Each row is one of 7 point defects in crystals that contain silicon, with its calculated defect formation energy and maximum shift of a host atom. The method was PBEsol, and the program was VASP 6.6.1.

\begin{tabular}{lrrrr}
\hline
crystal & crystal structure & defect & defect formation energy (eV) & max. shift of a host atom (Å) \\
\hline
Si2GeC & R3m & Ge-on-Si antisite (next to 1 C), cell of 28 atoms & 0.53 & 0.059 \\
SiC & Imm2 & C interstitial, −3\% biaxial strain in the (110) plane, cell of 33 atoms & 7.18 & 0.648 \\
CoIrSi2 & P2\_1 & Ir vacancy, cell of 31 atoms & 1.41 & 0.217 \\
CoNiSi4 & Pmmn & Si-on-Co antisite, cell of 24 atoms & 3.92 & 0.126 \\
Y3SiF5 & P-62m & F vacancy (3-fold site), cell of 26 atoms & 6.25 & 0.042 \\
Si3Sn & P-4m2 & Sn-on-Si antisite (next to 2 Si and 2 Sn), cell of 32 atoms & -0.22 & 0.174 \\
Si5PbC6 & Cm & Si vacancy (site 4 of 5), cell of 23 atoms & 5.60 & 1.058 \\
\hline
\end{tabular}

In this table the defect formation energy neither rises nor falls with the maximum shift of a host atom in any clear way. The highest defect formation energy belongs to the C interstitial in SiC (7.18 eV), and the lowest defect formation energy to the Sn-on-Si antisite in Si3Sn (−0.22 eV).